The table lists the c-axis phonon-limited resistivity at 300 K, basal-plane Drude plasma energy, electron–phonon coupling constant and mean nearest-neighbour distance of 6 crystals that contain carbon. All values were calculated with r2SCAN in the unnamed code.

```
crystal   structure  c-axis phonon-limited resistivity at 300 K (μΩ cm)  basal-plane Drude plasma energy (eV)  electron–phonon coupling λ  mean nearest-neighbour distance (Å)
NbWC2         P-6m2                                                  95                                  5.23                        0.59                                2.214
TaSiC2         R-3m                                                  18                                  5.59                        0.61                                2.096
HfTiC2       P4/mmm                                                  17                                  3.55                        0.24                                2.245
TaSiC2         P3m1                                                  78                                  3.80                        0.96                                1.963
WMoGeC         P3m1                                                  15                                  3.40                        0.36                                2.303
Ta2Nb2CN       P3m1                                                  16                                  4.98                        0.51                                2.179
```

In most cases, where the mean nearest-neighbour distance is larger, the electron–phonon coupling constant is smaller. Compare NbWC2 and Ta2Nb2CN. NbWC2 has the larger mean nearest-neighbour distance, 2.214 Å against 2.179 Å. Its electron–phonon coupling constant, 0.59, is still larger than the 0.51 of Ta2Nb2CN.